Listed below are 8 point defects in crystals that contain antimony with their density of states near the Fermi level and change in volume per atom. All values were calculated with PBEsol in the unnamed plane-wave code.

| crystal | crystal structure | defect | DOS within 0.4 eV of the Fermi level (states/eV per atom) | change in volume (%) |
|---|---|---|---|---|
| GdSb | rock salt | Pb-doped, cell of 32 atoms | 0.419 | 0.22 |
| Ga6InSb5As2 | R3m | 5% Se | 0.088 | -0.13 |
| La2SbTe3 | P4/nmm | 16.7% P | 0.229 | -4.00 |
| ThSbTe | P4/nmm | Y-doped, cell of 24 atoms | 0.481 | -0.60 |
| Hf3W3Sb2 | R32 | 25% Ge | 0.600 | -1.55 |
| Pa3Sb4 | I-43d | Hf-doped, cell of 28 atoms | 2.032 | -1.01 |
| Sb | R-3m | 6.25% Au | 0.464 | -5.10 |
| Nb3Sb | Pm-3n | Ge-doped, cell of 32 atoms | 0.817 | -0.87 |

When the crystals are compared by change in volume per atom and by density of states near the Fermi level, no clear connection between the two is found. The density of states near the Fermi level ranges from 0.088 states/eV per atom for Ga6InSb5As2 with 5% Se to 2.032 states/eV per atom for Hf-doped Pa3Sb4.